# Table of band gap and phonon-limited hole mobility at 300 K for crystals of three elements

The band gap and phonon-limited hole mobility at 300 K of 9 crystals of three elements are given below. These values come from calculations with r2SCAN in VASP 6.6.1. For the mobility, the bands were fitted to HSE06 in VASP, and the electron–phonon couplings come from a GGA in Quantum ESPRESSO.

<table>
<tr><th>crystal</th><th>structure</th><th>band gap (eV)</th><th>hole mobility at 300 K (cm²/(V s))</th></tr>
<tr><td>MgMoN2</td><td>P6_3/mmc</td><td>0.9</td><td>516.75</td></tr>
<tr><td>Ga3AsP2</td><td>P3m1</td><td>1.6</td><td>450.07</td></tr>
<tr><td>In3AsP2</td><td>P3m1</td><td>0.6</td><td>278.49</td></tr>
<tr><td>Mg3SbN</td><td>Pm-3m</td><td>1.2</td><td>226.71</td></tr>
<tr><td>Sc3GaN4</td><td>Cmmm</td><td>0.9</td><td>207.59</td></tr>
<tr><td>AlInP2</td><td>I-42d</td><td>2.0</td><td>110.73</td></tr>
<tr><td>SrMg2As2</td><td>P-3m1</td><td>1.7</td><td>73.05</td></tr>
<tr><td>Ca2SeS</td><td>P4/mmm</td><td>2.7</td><td>36.20</td></tr>
<tr><td>MgZnSe2</td><td>P-4m2</td><td>2.4</td><td>30.24</td></tr>
</table>

Of all the crystals, MgMoN2 has the highest phonon-limited hole mobility at 300 K, with 516.75 cm²/(V s). At the other end stands MgZnSe2, with 30.24 cm²/(V s). Compare any two crystals in the table. In most cases, the one with the higher phonon-limited hole mobility at 300 K has the smaller band gap. An exception to the trend: Ga3AsP2 has a higher phonon-limited hole mobility at 300 K than Sc3GaN4 (450.07 cm²/(V s) against 207.59 cm²/(V s)), but a larger band gap (1.6 eV against 0.9 eV). Some crystals here contain nitrogen, namely 3 of them. Their phonon-limited hole mobility at 300 K averages 317.02 cm²/(V s). The rest average 163.13 cm²/(V s).